### Density of states near the Fermi level, mean nearest-neighbour distance and work function of films with (010) faces

The table holds calculated density of states near the Fermi level, mean nearest-neighbour distance and work function. It covers 11 films with (010) faces. The calculations used LDA in GPAW 26.7.0.

| crystal | crystal structure | film | DOS within 0.2 eV of the Fermi level (states/eV per atom) | mean nearest-neighbour distance (Å) | work function (eV) |
|---|---|---|---|---|---|
| TaNbW2O8(010) | Cmmm | 10.4 Å | 0.48 | 1.95 | 5.046 |
| ScCoSi(010) | Pnma | 3.9 Å | 0.93 | 2.27 | 3.700 |
| NiGe(010) | Pnma | 5.1 Å | 0.46 | 2.28 | 4.798 |
| NiPdSiGe(010) | Pmn2_1 | 16.6 Å | 0.39 | 2.34 | 4.999 |
| NiPtGe2(010) | Pmc2_1 | 17.8 Å | 0.43 | 2.37 | 4.993 |
| TiSi(010) | Pnma | 5.4 Å | 0.62 | 2.42 | 4.332 |
| AuSe(010) | C2/m | 3.7 Å | 0.21 | 2.42 | 4.429 |
| TiMo(010) | Cmmm | 11.5 Å | 1.13 | 2.61 | 4.883 |
| CaHfPt2(010) | Amm2 | 6.8 Å | 0.72 | 2.66 | 3.613 |
| LiMg2Sn(010) | Cm | 10.0 Å | 0.36 | 2.90 | 3.433 |
| CaSn(010) | Cmcm | 11.3 Å | 0.47 | 3.04 | 2.740 |

As a rule, the mean nearest-neighbour distance is smaller where the work function is larger. The rule is not strict. An exception: TiMo(010) has a larger work function than ScCoSi(010) (4.883 eV against 3.700 eV). Its mean nearest-neighbour distance is larger all the same (2.61 Å against 2.27 Å).